Point defects in crystals that contain carbon, calculated maximum shift of a host atom, outward shift of the neighbours and gap between filled and empty levels

For 8 point defects in crystals that contain carbon, we calculated the maximum shift of a host atom, outward shift of the neighbours and gap between filled and empty levels with PBEsol, using VASP. The results are collected in the table below.

| crystal | crystal structure | defect | max. shift of a host atom (Å) | mean outward shift of neighbours (Å) | gap between filled and empty levels (eV) |
|---|---|---|---|---|---|
| VAlC2 | R3m | V vacancy, cell of 27 atoms | 0.7 | 0.358 | 0.00 |
| SiC2 | P3m1 | Si-on-C antisite (site 3 of 4), −1.2% biaxial strain in the (0001) plane, cell of 24 atoms | 0.4 | 0.353 | 0.00 |
| Cs2PtC2 | P-3m1 | Cs vacancy, cell of 29 atoms | 0.4 | 0.133 | 0.00 |
| Mg3TeC | Pm-3m | C vacancy, cell of 34 atoms | 0.1 | 0.059 | 0.00 |
| SiC | P6_3mc | C vacancy (site 1 of 2), cell of 31 atoms | 0.1 | 0.029 | 0.05 |
| GeSiC2 | P3m1 | C vacancy (next to 4 Ge), −1% biaxial strain in the (0001) plane, cell of 31 atoms | 0.0 | −0.033 | 0.00 |
| TiSiC2 | P6_3mc | C-on-Si antisite, cell of 32 atoms | 0.3 | −0.206 | 0.70 |
| Si3Sn2C5 | R3m | C-on-Si antisite (site 2 of 3), cell of 30 atoms | 0.3 | −0.222 | 0.67 |

As a rule, the outward shift of the neighbours tends to be smaller where the gap between filled and empty levels is larger. Compare the C vacancy in SiC and the C vacancy in GeSiC2: the C vacancy in SiC has a larger gap between filled and empty levels, 0.05 eV against 0.00 eV, and still its outward shift of the neighbours of 0.029 Å is larger than the −0.033 Å of the C vacancy in GeSiC2. At the top of the range in outward shift of the neighbours sits the V vacancy in VAlC2 with 0.358 Å, and at the bottom the C-on-Si antisite in Si3Sn2C5 with −0.222 Å.